Calculated with HISS in the unnamed plane-wave code, the band gaps of 13 crystals of four elements are collected in the table below. Relaxation of the crystal structures had been done beforehand with r2SCAN. Mean atomic masses in the table follow directly from the formulas and are not results of the calculations.

| crystal | band gap (eV) | mean atomic mass (u) |
|---|---|---|
| Al2GaInSb4 (P3m1) | 0.8 | 90.7 |
| GaAuSiSe4 (I-4) | 2.5 | 87.2 |
| BaYSe2F (P4/mmm) | 2.7 | 80.6 |
| AlGa3Sb2As2 (Cmm2) | 1.0 | 78.7 |
| TiTa2AlC2 (P6_3/mmc) | 0.0 | 76.8 |
| Ti2TaWSi4 (Pmm2) | 0.0 | 71.6 |
| TaNb4CN4 (P3m1) | 0.0 | 62.1 |
| NbV2WSi4 (Pmm2) | 0.0 | 61.4 |
| Zn2GaIn3O8 (R-3m) | 4.1 | 48.1 |
| TiNb2AlC2 (P6_3/mmc) | 0.0 | 47.4 |
| MgZrTiO5 (Cmc2_1) | 5.8 | 30.4 |
| Al3GaP2N2 (P3m1) | 0.5 | 30.1 |
| CuBC4N4 (P-43m) | 5.5 | 17.8 |

Nearly equal in mean atomic mass, at 48.1 u and 47.4 u, Zn2GaIn3O8 and TiNb2AlC2 still differ clearly in band gap, at 4.1 eV and 0.0 eV. The mean atomic mass gives no clear indication of the band gap here. Averaged over the 3 crystals that contain niobium, the band gap comes to 0.0 eV. For the others the mean is 2.3 eV. It remains open from calculations of this kind whether all these crystals can be made, since some exist only on paper.